Crystals that contain nitrogen: minimum direct gaps

The table lists 18 crystals that contain nitrogen with their minimum direct gaps, calculated with PBE in Quantum ESPRESSO 7.5. The column of mean atomic mass was obtained from the formula alone.

| crystal | mean atomic mass (u) | minimum direct gap (eV) |
|---|---|---|
| ScAl3B2N6 (P3m1) | 19 | 3.102 |
| Al3P3N8 (R-3m) | 20 | 0.595 |
| ZrSi5N8 (Pm) | 25 | 2.698 |
| InB3N4 (P-6m2) | 25 | 0.213 |
| GaAl3N4 (Cm) | 26 | 3.370 |
| Ga2B3PN4 (Imm2) | 26 | 1.008 |
| Sc5Al3N8 (P2/m) | 26 | 0.521 |
| Sc3AlN4 (Pm) | 27 | 1.703 |
| YSc3Al2N6 (Cm) | 30 | 0.751 |
| Si5PbN8 (I-4) | 33 | 2.204 |
| YSc4Al2InN8 (Cm) | 34 | 2.363 |
| YSc3Ga2N6 (Pmm2) | 37 | 0.899 |
| AlGa4N5 (I-4m2) | 38 | 1.948 |
| Ga4N3F3 (C2) | 38 | 1.159 |
| YSc2GaN4 (R3m) | 38 | 1.503 |
| Y9Sc2InN12 (C2/m) | 49 | 1.056 |
| YIn3N4 (C2/m) | 61 | 0.720 |
| LuTaN2F2 (P-4m2) | 70 | 2.507 |

In this set, the mean atomic mass and the minimum direct gap appear unrelated. The minimum direct gap of GaAl3N4, 3.370 eV, is the largest minimum direct gap in the table. At the other end stands InB3N4 with 0.213 eV.